**Table of band gap and effective hole mass for crystals that contain sulfur**

The table lists the band gap and effective hole mass of 14 crystals that contain sulfur, calculated with WC in SIESTA. These calculations start from structures relaxed with another method, r2SCAN.

| crystal | band gap (eV) | hole mass (mₑ) |
|---|---|---|
| Cu2S (Pn-3m) | 1.5 | 0.52 |
| Cd4TeSe2S (Pmm2) | 0.3 | 0.14 |
| Zn6Te3Se2S (P3m1) | 0.6 | 0.25 |
| Lu4Cu4Se7S (Imm2) | 1.3 | 1.18 |
| ZnIn4P4S (R3m) | 0.6 | 0.16 |
| Zn3HgS4 (P3m1) | 0.8 | 0.49 |
| Ag2S (Pn-3m) | 1.7 | 0.62 |
| Li2S (Pn-3m) | 2.8 | 2.79 |
| Sc4Cu4Se7S (Imm2) | 1.2 | 1.15 |
| MgZn2CdS4 (Amm2) | 1.9 | 0.42 |
| Mg4PbSe2S3 (I4mm) | 1.0 | 0.90 |
| Cd6TeS5 (C2) | 0.8 | 0.25 |
| Al4Cu4Se7S (Imm2) | 0.9 | 0.38 |
| BaAg2SnS4 (I222) | 0.5 | 0.43 |

As a tendency, the band gap grows with the effective hole mass across these crystals. Compare Mg4PbSe2S3 and MgZn2CdS4: the effective hole mass is 0.90 mₑ for Mg4PbSe2S3 and 0.42 mₑ for MgZn2CdS4, yet the band gap of Mg4PbSe2S3, 1.0 eV, is smaller than that of MgZn2CdS4, 1.9 eV. Averaged over the 3 crystals that contain tellurium, the band gap is 0.6 eV, compared with 1.3 eV for the rest. The largest band gap in the table belongs to Li2S (2.8 eV), the smallest to Cd4TeSe2S (0.3 eV).